The following table gives density, mean nearest-neighbour distance and density of states near the Fermi level for 11 crystals of space group P-4m2. These are calculated values, obtained with VASP 6.6.1 at the PBEsol level. Mean atomic masses are taken from the formulae rather than from the calculations.

| crystal | mean atomic mass (u) | density (g/cm³) | mean nearest-neighbour distance (Å) | DOS within 0.2 eV of the Fermi level (states/eV per atom) |
|---|---|---|---|---|
| Ca2MnFeSi2 | 41.18 | 3.7 | 2.547 | 0.65 |
| BeSnS2 | 47.96 | 3.8 | 2.283 | 0.26 |
| InB3P4 | 33.89 | 3.9 | 2.053 | 0.10 |
| KNbCuN2 | 44.71 | 4.4 | 2.215 | 0.52 |
| Sc2ZnCuSi4 | 41.40 | 4.5 | 2.580 | 0.44 |
| Mn2NCl | 39.83 | 4.7 | 1.985 | 0.67 |
| Sr3Zr3In2N2 | 79.42 | 6.0 | 2.523 | 0.57 |
| La2FeRuSi2 | 81.82 | 6.8 | 2.590 | 0.82 |
| La3Zr3In2C2 | 94.41 | 7.0 | 2.555 | 0.53 |
| Ca2Si3Pb3 | 98.25 | 7.0 | 3.131 | 0.37 |
| MnAl2RePb2 | 118.25 | 10.4 | 2.665 | 0.37 |

The highest density belongs to MnAl2RePb2 (10.4 g/cm³) and the lowest to Ca2MnFeSi2 (3.7 g/cm³). Crystals whose density is higher mostly show a higher mean atomic mass as well. This does not hold for every pair. Mn2NCl has the higher density (4.7 g/cm³ against 3.8 g/cm³ for BeSnS2), yet its mean atomic mass is lower: 39.83 u against 47.96 u. The lower density of BeSnS2 follows from the space its atoms occupy. Its volume per atom is 20.91 Å³, against 14.20 Å³ for Mn2NCl, which outweighs the higher mean atomic mass. Another departure from the trend is seen with InB3P4 and Ca2MnFeSi2. The density of InB3P4 is higher than that of Ca2MnFeSi2 (3.9 g/cm³ against 3.7 g/cm³), but the mean atomic mass of InB3P4 is lower, at 33.89 u compared with 41.18 u. Although the atoms of Ca2MnFeSi2 are heavier than those of InB3P4, Ca2MnFeSi2 is less dense. The reason is its larger volume per atom, 18.73 Å³ compared with 14.29 Å³.